Crystals of three elements, calculated band gap and mean nearest-neighbour distance

For 12 crystals of three elements, band gap and mean nearest-neighbour distance were calculated with PBEsol+D3(BJ) using GPAW. The results are listed below.

\begin{tabular}{lrrr}
\hline
crystal & structure & band gap (eV) & mean nearest-neighbour distance (Å) \\
\hline
BaBrF & P4/nmm & 4.618 & 2.8542 \\
Ca3BiN & Pm-3m & 0.275 & 2.5886 \\
GaIn2As3 & P3m1 & 0.000 & 2.5232 \\
GaAlAs2 & Pmc2\_1 & 1.089 & 2.4348 \\
Al3AsP2 & P3m1 & 1.165 & 2.3657 \\
Zn3HgS4 & P3m1 & 0.912 & 2.3199 \\
ZnGa2S4 & I-4 & 2.340 & 2.2936 \\
Al2BP3 & P3m1 & 0.745 & 2.1553 \\
SrLiO2 & P4/mmm & 0.000 & 2.1016 \\
AlGa2N3 & Cmc2\_1 & 2.628 & 1.9082 \\
GaCuO2 & R-3m & 0.859 & 1.8834 \\
CdSiN2 & R3m & 0.000 & 1.8241 \\
\hline
\end{tabular}

Across these crystals, mean nearest-neighbour distance and band gap vary without a clear connection.